# Overview of densities of states near the Fermi level for crystals that contain tin

For 7 crystals that contain tin we calculated the densities of states near the Fermi level with r2SCAN+rVV10+SOC in the unnamed code, and the results are in the table below. The crystal structures had been relaxed with rVV10 before these calculations. Unlike the other columns, the mean atomic mass needs no calculation beyond the formula.

```
crystal    structure  mean atomic mass (u)  DOS within 0.2 eV of the Fermi level (states/eV per atom)
WSnTe4          P3m1                 135.5                                                        0.6
HgSnTeSe         R3m                 131.5                                                        0.4
SnPbTeSe2        R3m                 122.3                                                        0.3
CdSnTeSe         R3m                 109.4                                                        0.1
WSnSe4          P3m1                 103.1                                                        0.3
GeSn4C3         P3m1                  72.9                                                        0.2
WSnS4           P3m1                  71.8                                                        0.2
```

- On the whole, the mean atomic mass and the density of states near the Fermi level go up together: a higher mean atomic mass tends to come with a higher density of states near the Fermi level.
- CdSnTeSe and GeSn4C3 do not follow this. The mean atomic mass of CdSnTeSe is higher (109.4 u versus 72.9 u), but its density of states near the Fermi level of 0.1 states/eV per atom is lower than the 0.2 states/eV per atom of GeSn4C3.
- Here is a series where one element moves down its group: WSnS4 0.2 states/eV per atom, WSnSe4 0.3 states/eV per atom, WSnTe4 0.6 states/eV per atom. The density of states near the Fermi level rises at every step.